For 6 point defects in crystals that contain platinum, we calculated the defect formation energy, maximum shift of a host atom and density of states near the Fermi level with r2SCAN+rVV10 in VASP 6.6.1, and the results are collected in the table below.

| crystal | crystal structure | defect | defect formation energy (eV) | max. shift of a host atom (Å) | DOS within 0.4 eV of the Fermi level (states/eV per atom) |
|---|---|---|---|---|---|
| PtTe | R-3m | Te interstitial, cell of 29 atoms | 2.53 | 2.236 | 0.41 |
| PtTeSe | P3m1 | Te vacancy, cell of 26 atoms | 2.28 | 0.119 | 0.37 |
| Pt3Te2Se2S2 | P3m1 | Pt-on-Te antisite (site 2 of 2), cell of 36 atoms | 1.10 | 0.253 | 0.24 |
| PtSnSe4 | P2/m | Pt vacancy, cell of 23 atoms | 3.36 | 0.637 | 0.24 |
| Pt3Se4S2 | C2/m | Se-on-S antisite, cell of 27 atoms | 0.08 | 0.041 | 0.13 |
| PtSeS | P3m1 | S-on-Se antisite (site 1 of 3), cell of 36 atoms | -0.14 | 0.084 | 0.08 |

Among the crystals listed, the highest density of states near the Fermi level is found for the Te interstitial in PtTe, at 0.41 states/eV per atom, while the S-on-Se antisite in PtSeS has the lowest, at 0.08 states/eV per atom. Across the table, density of states near the Fermi level and maximum shift of a host atom broadly rise together. One departure from this trend involves the Te vacancy in PtTeSe and the Pt vacancy in PtSnSe4: although the density of states near the Fermi level of the Te vacancy in PtTeSe is higher (0.37 states/eV per atom versus 0.24 states/eV per atom), its maximum shift of a host atom, 0.119 Å, is smaller than that of the Pt vacancy in PtSnSe4, 0.637 Å. Averaged over the 3 crystals that contain sulfur, the density of states near the Fermi level is 0.15 states/eV per atom. The remaining ones average 0.34 states/eV per atom. The defects are neutral, and their energies refer to atoms exchanged with the pure elements.